This table covers 9 crystals that contain aluminium. It gives their density, mean nearest-neighbour distance and net spin moment per atom, calculated with r2SCAN. The program was VASP 6.6.1.

\begin{tabular}{lrrr}
\hline
crystal & density (g/cm³) & mean nearest-neighbour distance (Å) & net moment per atom (μB) \\
\hline
TiAl2Co3 (P4/mmm) & 6.44 & 2.4872 & 0.22 \\
Zr2TiAl (R-3m) & 5.33 & 2.9476 & 0.00 \\
La2AlFeO6 (C2/m) & 6.58 & 2.0135 & 0.50 \\
AlFe2Co4Ge (P4/nmm) & 8.11 & 2.4476 & 1.38 \\
CrAl3 (Cu3Au type) & 3.74 & 2.7528 & 0.73 \\
Al2Os (Immm) & 8.79 & 2.5724 & 0.11 \\
Al6CoNi4Pt (P4/mmm) & 7.43 & 2.4895 & 0.05 \\
AlCoNO (Pmc2\_1) & 4.40 & 1.8602 & 0.75 \\
AlGaFe2Co4 (P4/nmm) & 8.13 & 2.4501 & 1.27 \\
\hline
\end{tabular}

The net spin moment per atom ranges from 0.00 μB for Zr2TiAl to 1.38 μB for AlFe2Co4Ge. The mean nearest-neighbour distance and the net spin moment per atom tend to move in opposite directions. A larger mean nearest-neighbour distance usually comes with a smaller net spin moment per atom.

Not every pair fits. For AlFe2Co4Ge the mean nearest-neighbour distance is 2.4476 Å and the net spin moment per atom is 1.38 μB. For AlCoNO they are 1.8602 Å and 0.75 μB. The net spin moment per atom of AlFe2Co4Ge is larger, although its mean nearest-neighbour distance is larger. Compare Al6CoNi4Pt and AlGaFe2Co4. Mean nearest-neighbour distance: 2.4895 Å and 2.4501 Å. Net spin moment per atom: 0.05 μB and 1.27 μB. Similar mean nearest-neighbour distance, different net spin moment per atom. The mean net spin moment per atom is 1.05 μB for the 3 crystals that contain iron, and 0.31 μB for the rest.